Calculated volume per atom and formation energy for crystals of space group C2/m that contain nitrogen

For 9 crystals of space group C2/m that contain nitrogen, we calculated the volume per atom and formation energy with MACE-MPA-0 in MACE 0.3.16, and the results are collected below. No calculation is needed for the mean atomic mass, which is fixed by the chemical formula.

| crystal | volume per atom (Å³) | formation energy (eV/atom) | mean atomic mass (u) |
|---|---|---|---|
| Sr2InSbN4 | 14.926 | −0.21 | 58.5 |
| AlIn3N4 | 11.844 | −0.03 | 53.4 |
| LaCN | 16.767 | −0.58 | 55.0 |
| TaNb4N5 | 11.144 | −0.95 | 62.3 |
| Ti4CN3 | 9.639 | −1.59 | 30.7 |
| Ta3Nb4N7 | 11.141 | −0.96 | 72.3 |
| ZrNb2N3 | 11.532 | −1.22 | 53.2 |
| ZrV2N3 | 10.122 | −1.24 | 39.2 |
| ZrTa2N3 | 11.432 | −1.21 | 82.5 |

LaCN has the largest volume per atom in the table, at 16.767 Å³, while Ti4CN3 has the smallest volume per atom, at 9.639 Å³. A higher formation energy tends to go with a larger volume per atom, although not in every case. Comparing AlIn3N4 and LaCN shows an exception. The formation energy is higher for AlIn3N4 (−0.03 eV/atom) than for LaCN (−0.58 eV/atom). The volume per atom, however, is smaller for AlIn3N4 (11.844 Å³) than for LaCN (16.767 Å³). Replacing one element by the one below it in its group gives the series ZrV2N3 10.122 Å³, ZrNb2N3 11.532 Å³, ZrTa2N3 11.432 Å³, and the volume per atom follows no consistent direction.